We calculated the effective electron mass and formation energy of 11 crystals that contain germanium. The method was PBE, and the program was CP2K. The mean atomic mass comes from the formula alone, not from the calculations.

```
crystal            electron mass (mₑ)  mean atomic mass (u)  formation energy (eV/atom)
Zr2HfGeO8 (I-4)                  1.25                  46.8                     −3.0007
Zr3GeO8 (Amm2)                   0.76                  39.5                     −2.8261
BaSi3GeO9 (P-6c2)                0.52                  31.3                     −2.5676
TiGeO4 (Pmn2_1)                  0.53                  30.7                     −2.2530
GeO2 (P6_222)                    0.39                  34.9                     −1.4273
Sc2GeSe4 (I-4m2)                 0.46                  68.3                     −1.2230
SiGeS2O2 (C2)                    0.82                  32.8                     −1.2218
SrCaGe (Pnma)                    0.22                  66.8                     −0.6090
GePb4Te2Se3 (Cm)                 0.16                 139.4                     −0.4136
HfGe5N8 (I-4)                    0.20                  46.7                     −0.1686
Si4Ge5Sn (I-4m2)                 0.24                  59.4                      0.0640
```

The effective electron mass is largest for Zr2HfGeO8 (1.25 mₑ) and smallest for GePb4Te2Se3 (0.16 mₑ). In most cases, a crystal with a higher formation energy has a smaller effective electron mass. This is a tendency, not a law. BaSi3GeO9 and SiGeS2O2 are a counterexample. With −1.2218 eV/atom against −2.5676 eV/atom, SiGeS2O2 has the higher formation energy. But its effective electron mass is larger: 0.82 mₑ, against 0.52 mₑ for BaSi3GeO9. Si4Ge5Sn and GePb4Te2Se3 also break the trend. The formation energy of Si4Ge5Sn is higher, at 0.0640 eV/atom against −0.4136 eV/atom. But the effective electron mass of Si4Ge5Sn is larger, at 0.24 mₑ against 0.16 mₑ. Split the table in two. The 6 crystals that contain oxygen have a mean effective electron mass of 0.71 mₑ. The remaining ones average 0.26 mₑ.